## Minimum direct gaps of crystals that contain selenium

For 14 crystals that contain selenium, the table gives the minimum direct gaps. These are calculated values, obtained with HSE03 in VASP 6.6.1. Before these calculations, the structures were relaxed with a different method, r2SCAN+D3(BJ). Note the difference in origin: the mean atomic mass follows from the formula, while the other values were calculated.

\begin{tabular}{lrr}
\hline
crystal & minimum direct gap (eV) & mean atomic mass (u) \\
\hline
ZrSe2 (I4\_1/amd) & 0.57 & 83 \\
ZrSe2 (P2\_1/c) & 1.24 & 83 \\
Mo2TeSeS2 (P3m1) & 1.39 & 77 \\
ZrSe2 (CdI2 type) & 1.62 & 83 \\
ZnSe (zinc blende) & 2.31 & 72 \\
W4TeSe4S3 (P3m1) & 0.97 & 106 \\
MgSe2 (Pa-3) & 2.63 & 61 \\
ZrSe2 (Pca2\_1) & 1.36 & 83 \\
TiSn2Se5S (P3m1) & 0.79 & 79 \\
GaInSe2 (P-3m1) & 1.15 & 86 \\
BiSbTe2Se (P2/m) & 0.34 & 133 \\
HfTeSe (P2\_1/m) & 0.42 & 128 \\
ZnSe (wurtzite) & 2.35 & 72 \\
TiSn2Se2S4 (P3m1) & 0.88 & 63 \\
\hline
\end{tabular}

Of all the crystals in the table, MgSe2 has the largest minimum direct gap, 2.63 eV, and BiSbTe2Se the smallest, 0.34 eV. On the whole, the mean atomic mass is lower where the minimum direct gap is larger, although this is a tendency and not a strict rule. One exception: ZrSe2 (CdI2 type) has a larger minimum direct gap than TiSn2Se2S4 (1.62 eV against 0.88 eV), while its mean atomic mass is higher (83 u against 63 u). Averaged over the 4 crystals that contain tellurium, the minimum direct gap is 0.78 eV, compared with 1.49 eV for the remaining crystals.